Below are 6 sheets that contain gold. Their energy above the bulk, ionisation energy, minimum direct gap and electron affinity were calculated using PBE+D3(BJ) as implemented in VASP 6.6.1.

<table>
<tr><th>crystal</th><th>form</th><th>energy above the bulk (J/m²)</th><th>ionisation energy (eV)</th><th>minimum direct gap (eV)</th><th>electron affinity (eV)</th></tr>
<tr><td>MgAu2SiS4</td><td>single layer</td><td>0.458</td><td>5.3</td><td>1.9</td><td>3.41</td></tr>
<tr><td>AlAuSe2</td><td>4 layers</td><td>0.423</td><td>4.7</td><td>0.4</td><td>4.34</td></tr>
<tr><td>Au2WS4</td><td>2 layers</td><td>0.380</td><td>5.1</td><td>1.1</td><td>4.17</td></tr>
<tr><td>LiAuI4</td><td>2 layers</td><td>0.313</td><td>6.0</td><td>0.8</td><td>5.33</td></tr>
<tr><td>AuBr</td><td>single layer</td><td>0.295</td><td>5.3</td><td>2.0</td><td>3.40</td></tr>
<tr><td>CuAuO4F2</td><td>2 layers</td><td>0.270</td><td>7.0</td><td>1.0</td><td>6.00</td></tr>
</table>

The energy above the bulk generally runs against the ionisation energy: where one is higher, the other is usually lower. Compare MgAu2SiS4 and Au2WS4: 5.3 eV against 5.1 eV for the ionisation energy, but 0.458 J/m² against 0.380 J/m² for the energy above the bulk, so the energy above the bulk of MgAu2SiS4 is higher despite its higher ionisation energy. At the top end, CuAuO4F2 reaches an ionisation energy of 7.0 eV, and at the bottom end AlAuSe2 has 4.7 eV.